**Crystals of two elements and their calculated mean nearest-neighbour distance, density of states near the Fermi level and basal-plane Drude plasma energy**

Calculated mean nearest-neighbour distance, density of states near the Fermi level and basal-plane Drude plasma energy for 9 crystals of two elements are given in the table. The calculations used revPBE as implemented in SIESTA 5.4.2.

| crystal | structure | mean nearest-neighbour distance (Å) | DOS within 0.2 eV of the Fermi level (states/eV per atom) | basal-plane Drude plasma energy (eV) |
|---|---|---|---|---|
| MoGe | WC type | 2.6103 | 0.4 | 2.8 |
| WC | WC type | 2.2146 | 0.1 | 3.1 |
| Ca2N | R-3m | 2.4436 | 0.3 | 3.3 |
| MoC | WC type | 2.2047 | 0.2 | 4.3 |
| LiMg | P4/mmm | 3.0021 | 0.4 | 7.0 |
| NiMo | P4/mmm | 2.6445 | 1.1 | 7.0 |
| AlCu | R-3m | 2.6345 | 0.3 | 8.7 |
| LiBi | P4/mmm | 3.2304 | 0.3 | 9.1 |
| LiAs | P4/mmm | 2.8931 | 0.3 | 10.6 |

The mean nearest-neighbour distance and the basal-plane Drude plasma energy broadly rise together. Crystals with a larger mean nearest-neighbour distance mostly also have a higher basal-plane Drude plasma energy. Compare MoGe with MoC. The mean nearest-neighbour distance is 2.6103 Å for MoGe and 2.2047 Å for MoC, so it is larger for MoGe, yet the basal-plane Drude plasma energy of MoGe, 2.8 eV, is lower than the 4.3 eV of MoC.

The basal-plane Drude plasma energy ranges from 2.8 eV for MoGe to 10.6 eV for LiAs. Of the crystals listed, 3 contain lithium. Their mean basal-plane Drude plasma energy is 8.9 eV, while the others have a mean of 4.9 eV.